Table entries give the volume per atom, density and formation energy for 8 crystals of two elements. These values come from SevenNet-l3i5 calculations carried out in SevenNet 0.13.0.

| crystal | structure | volume per atom (Å³) | density (g/cm³) | formation energy (eV/atom) |
|---|---|---|---|---|
| Ta3Sn | Pm-3n | 18.89 | 14.538 | -0.039 |
| PtMo3 | Pm-3n | 15.82 | 12.674 | -0.147 |
| LiBi | P4/mmm | 24.21 | 7.405 | -0.370 |
| ZnTe | rock salt | 24.03 | 6.668 | -0.185 |
| Al5Ir | I4/mcm | 16.68 | 5.426 | -0.530 |
| CuF | zinc blende | 14.05 | 4.879 | -0.816 |
| MgTe | NiAs type | 26.75 | 4.715 | -0.818 |
| LiMg | R-3m | 21.22 | 1.222 | -0.022 |

There is no discernible relation between the density and the volume per atom in these data. Density follows from two quantities: the mean atomic mass and the volume per atom. It equals the first divided by the second. For a mass in u and a volume in Å³, a factor of 1.6605 converts the result to g/cm³.